The values below were calculated, not measured. They cover density of states near the Fermi level and Fermi velocity for 18 crystals of three elements and were obtained with PBEsol in FLEUR. These calculations used structures relaxed previously with LDA. The mean atomic mass came from the formula, not from the calculations.

| crystal | structure | DOS within 0.2 eV of the Fermi level (states/eV per atom) | mean Fermi velocity (×10⁵ m/s) | mean atomic mass (u) |
|---|---|---|---|---|
| Nb2AsP | Imm2 | 0.168 | 3.38 | 72.9 |
| ZrTiGe2 | Amm2 | 0.418 | 3.63 | 71.1 |
| Ru2AsS | Pmm2 | 0.501 | 3.68 | 77.3 |
| Ru2AsTe | Pmm2 | 0.489 | 3.71 | 101.2 |
| Al2CoNi | P4/mmm | 0.549 | 3.90 | 42.9 |
| HfTiGe2 | Amm2 | 0.436 | 3.98 | 92.9 |
| TiVGe2 | P-6m2 | 0.639 | 4.09 | 61.0 |
| TiNbSi2 | Pmmm | 0.583 | 4.64 | 49.2 |
| InAgO | P4/mmm | 0.225 | 5.66 | 79.6 |
| SiSnAs2 | P3m1 | 0.404 | 5.66 | 74.2 |
| Tl2BiSb | P-4m2 | 0.177 | 5.89 | 184.9 |
| TaMoN2 | P-3m1 | 0.383 | 6.31 | 76.2 |
| SiPbAs2 | P3m1 | 0.346 | 6.44 | 96.3 |
| In2SbP | Cm | 0.412 | 8.40 | 95.6 |
| GePbBi2 | R3m | 0.570 | 8.72 | 174.4 |
| CuPtSn2 | P-3m1 | 0.349 | 9.36 | 124.0 |
| InAuSn2 | P-3m1 | 0.351 | 9.37 | 137.3 |
| AuPdSn2 | P-3m1 | 0.329 | 10.30 | 135.2 |

- On the whole, a higher mean atomic mass went with a higher Fermi velocity in this table.
- Ru2AsTe and TaMoN2 did not fit the tendency. Ru2AsTe had the higher mean atomic mass, 101.2 u against 76.2 u, and still the lower Fermi velocity, 3.71 ×10⁵ m/s against 6.31 ×10⁵ m/s.
- The tendency also failed for Ru2AsS compared with TiNbSi2: the mean atomic mass was 77.3 u for Ru2AsS and 49.2 u for TiNbSi2, so Ru2AsS had the higher mean atomic mass, but the Fermi velocity of Ru2AsS (3.68 ×10⁵ m/s) was lower than that of TiNbSi2 (4.64 ×10⁵ m/s).
- Of the crystals listed, 4 contain tin. Their mean Fermi velocity was 8.67 ×10⁵ m/s, that of the others 5.17 ×10⁵ m/s.